# Calculated maximum atomic spin moments of crystals that contain sulfur

Listed below are the maximum atomic spin moments of 9 crystals that contain sulfur, as calculated with RPBE using GPAW. All calculations were performed on structures previously relaxed with PBE. Unlike the other columns, the mean atomic mass is not obtained from the calculations but from the formula of each crystal.

```
crystal	max. spin moment of an atom (μB)	mean atomic mass (u)
Mn4GeS8 (F-43m)	1.00	42.2
MnS2 (Pnnm)	1.28	39.7
KFe2S6 (Fd-3m)	1.79	38.1
Cd3CoS4 (Amm2)	2.29	65.6
Cr2CdS4 (spinel)	2.77	49.2
ScIn3Fe2S8 (R-3m)	3.20	54.1
MnZnS2 (Cm)	4.04	46.1
MnCu2SnS4 (I-42m)	4.05	53.6
Mn2TeS (Cm)	4.30	67.4
```

With 4.30 μB, Mn2TeS has the largest maximum atomic spin moment of all crystals in the table, whereas the maximum atomic spin moment of Mn4GeS8 is smallest, at 1.00 μB. Where the maximum atomic spin moment is larger, the mean atomic mass is mostly higher too. An exception to this trend is MnZnS2: its maximum atomic spin moment is larger than that of Cd3CoS4 (4.04 μB vs 2.29 μB), yet its mean atomic mass is lower (46.1 u vs 65.6 u).